**Computed electron affinity, ionisation energy and minimum direct gap for a set of films that contain selenium**

For 11 films that contain selenium, the electron affinity, ionisation energy and minimum direct gap listed here were calculated with r2SCAN, using GPAW 26.7.0.

```
crystal            crystal structure    film  electron affinity (eV)  ionisation energy (eV)  minimum direct gap (eV)
PbSe(001)                  rock salt   9.4 Å                     3.6                   4.609                      1.0
GeSe2O6(010)                  P2_1/c   7.0 Å                     3.9                   7.747                      3.8
ZnHgSeS(11-20)                  P3m1   8.1 Å                     4.3                   6.103                      1.8
Cd2TeSe(100)                  Pmn2_1   4.4 Å                     3.4                   5.954                      2.6
BiSeI(010)                      Pnma   6.3 Å                     4.1                   5.772                      1.7
MgSe(110)                zinc blende   4.2 Å                     3.0                   6.715                      3.8
CaSe(110)                  rock salt   6.2 Å                     2.6                   4.163                      1.6
Zn5Te4Se(010)                     Cm   8.5 Å                     3.2                   5.543                      2.3
CsYHgSe3(110)                   Cmcm   4.1 Å                     2.8                   5.060                      2.3
Ge6TeSe5(010)                     Cm  11.9 Å                     4.1                   5.139                      1.2
ZnCd2TeSe2(11-20)               P3m1   6.6 Å                     3.8                   5.732                      1.9
```

Where the ionisation energy is higher, the minimum direct gap is usually larger too. An exception appears with BiSeI(010) and CsYHgSe3(110). Although BiSeI(010) has the higher ionisation energy (5.772 eV against 5.060 eV), its minimum direct gap of 1.7 eV is smaller than the 2.3 eV of CsYHgSe3(110).